**Crystals that contain magnesium: band gap and mean nearest-neighbour distance**

Using VASP at the r2SCAN level, we calculated the band gap and mean nearest-neighbour distance of 8 crystals that contain magnesium. The values are listed below.

```
crystal      structure  band gap (eV)  mean nearest-neighbour distance (Å)
Mg3Si2GeN6        P31m          1.412                               1.7974
Mg3CdS4          Pm-3m          1.028                               2.6396
Mg3ZnSe4        P4/mmm          0.796                               2.6885
MgGa2O4         spinel          4.054                               1.9768
MgZn2O3         P6_3mc          1.870                               1.9723
SrMg2Pb         P4/mmm          0.000                               3.3083
MgZn2CdSeS3         Cm          2.302                               2.4027
Mg2Cu           P6_222          0.000                               2.6754
```

If the crystals are compared in pairs, the one with the larger band gap usually has the smaller mean nearest-neighbour distance. Compare MgGa2O4 with Mg3Si2GeN6: MgGa2O4 has the larger band gap (4.054 eV against 1.412 eV) but the larger mean nearest-neighbour distance (1.9768 Å against 1.7974 Å).